The rows hold 18 crystals that contain magnesium. Their formation energy and bulk modulus are calculated values, obtained with MACE-MPA-0 in MACE.

```
crystal       structure  formation energy (eV/atom)  bulk modulus (GPa)
MgZnAlCuTe4         I-4                       −0.52               44.17
Mg3Zn5Te8            Pm                       −0.64               41.91
Mg2AgBiO4        Pmc2_1                       −1.61               85.28
MgAl3GaCdO8         R3m                       −2.63              168.50
Mg2SiGeN4          P2_1                       −0.94              154.76
LiMgP              Pnma                       −0.68               57.33
MgGa6Pd          P4/mmm                       −0.21               56.33
Y2Mg3Sb4          P-43m                       −0.45               43.41
Mg3Al2SnO8           Cm                       −2.72              160.86
Mg2AsBr            R-3m                       −0.92               42.23
CaMgH4           P2_1/m                       −0.42               41.73
Mg2PBr             R-3m                       −0.97               48.82
MgCu2GeSe2S2         C2                       −0.55               61.65
Mg2Zn3CdS6         P31m                       −0.97               61.10
CaMgSi2O6           R-3                       −2.92              125.85
MgRuO3             Pnma                       −1.72              179.63
Li4Mg4As3P        P-43m                       −0.74               56.48
Mg3Zn2CuO6           Cm                       −1.99              120.61
```

Where the bulk modulus is higher, the formation energy is mostly lower. One exception is MgGa6Pd. Its bulk modulus is higher than that of Mg3Zn5Te8, 56.33 GPa against 41.91 GPa. Yet its formation energy is higher, −0.21 eV/atom against −0.64 eV/atom. Of the crystals, 6 contain oxygen. Their mean formation energy is −2.27 eV/atom, against −0.67 eV/atom for the others. MgGa6Pd has the highest formation energy in the table, −0.21 eV/atom. CaMgSi2O6 has the lowest formation energy, −2.92 eV/atom.